For this exercise we calculated the minimum direct gap and mean nearest-neighbour distance of 14 crystals that contain oxygen with PW91, using SIESTA 5.4.2, and collected the results in the table. Mind that the mean atomic mass was not calculated in the same sense as the other columns: it is fixed by the chemical formula.

\begin{tabular}{lrrr}
\hline
crystal & minimum direct gap (eV) & mean atomic mass (u) & mean nearest-neighbour distance (Å) \\
\hline
Au2O3 (Fdd2) & 0.9 & 88.4 & 2.02 \\
HfWO5 (I4mm) & 1.4 & 63.2 & 1.88 \\
BaTi2PbO6 (P4/mmm) & 1.6 & 53.6 & 2.16 \\
HfSiO4 (I4\_1/a) & 4.9 & 45.1 & 1.75 \\
HfSiO4 (I4\_1/amd) & 5.5 & 45.1 & 1.73 \\
TiWO5 (I4mm) & 0.7 & 44.5 & 1.86 \\
AlGaIn2O6 (P-6m2) & 1.7 & 42.2 & 1.99 \\
ZnO (P4\_2/mnm) & 1.0 & 40.7 & 1.97 \\
HfTi3O8 (Cm) & 2.9 & 37.5 & 1.88 \\
ZrTi2SnO8 (Pmm2) & 2.3 & 36.1 & 1.99 \\
GeO2 (P1) & 3.6 & 34.9 & 1.79 \\
Li2TiWO6 (R3) & 3.6 & 34.2 & 1.91 \\
TiO2 (P1) & 3.6 & 26.6 & 1.82 \\
CaCO3 (R-3c) & 5.0 & 20.0 & 1.52 \\
\hline
\end{tabular}

The minimum direct gap ranges from 0.7 eV for TiWO5 to 5.5 eV for HfSiO4 (I4_1/amd). Crystals with a larger mean nearest-neighbour distance mostly have a smaller minimum direct gap, although this is a tendency rather than a strict rule. ZrTi2SnO8 and TiWO5 go against this. The mean nearest-neighbour distance is larger for ZrTi2SnO8 (1.99 Å) than for TiWO5 (1.86 Å), whereas the minimum direct gap of ZrTi2SnO8, 2.3 eV, is larger than that of TiWO5, 0.7 eV. TiWO5 (1.86 Å) and HfTi3O8 (1.88 Å) are close in mean nearest-neighbour distance, yet they stand well apart in minimum direct gap, at 0.7 eV and 2.9 eV.